Below are 14 films with (0001) faces with their work function and density of states near the Fermi level, each calculated with rSCAN using GPAW. The crystal structures were relaxed beforehand with PBEsol.

```
crystal         crystal structure                     film  work function (eV)  DOS within 0.2 eV of the Fermi level (states/eV per atom)
Rh(0001)                      hcp                   15.2 Å                 5.3                                                       1.72
Co(0001)                 P6_3/mmc                   13.9 Å                 5.1                                                       0.71
PtRh2Si2(0001)                  –  10 Å, Pt at the surface                 4.9                                                       0.26
Rh3Si2(0001)                    –  10 Å, Rh at the surface                 4.7                                                       0.53
Ag(0001)                 P6_3/mmc                   16.3 Å                 4.6                                                       0.28
TaGeAs(0001)                    –   9 Å, As at the surface                 4.5                                                       0.39
TaGe2(0001)                     –   9 Å, Ge at the surface                 4.5                                                       0.76
Pt2Si3(0001)             P6_3/mmc                   18.0 Å                 4.4                                                       0.28
NbGe2(0001)                P6_222                    9.0 Å                 4.3                                                       0.79
NbSi2(0001)                P6_222                   10.9 Å                 4.1                                                       0.70
MgAl2(0001)             CdI2 type                   21.5 Å                 4.1                                                       0.41
In(0001)                 P6_3/mmc                    8.1 Å                 4.1                                                       0.47
Sc(0001)                      hcp                   10.2 Å                 3.8                                                       2.39
MgTl2(0001)                     –   7 Å, Tl at the surface                 3.7                                                       0.40
```

Knowing the density of states near the Fermi level of a crystal here tells you little about its work function. Of all the crystals listed, Sc(0001) has the highest density of states near the Fermi level (2.39 states/eV per atom) and PtRh2Si2(0001) the lowest (0.26 states/eV per atom).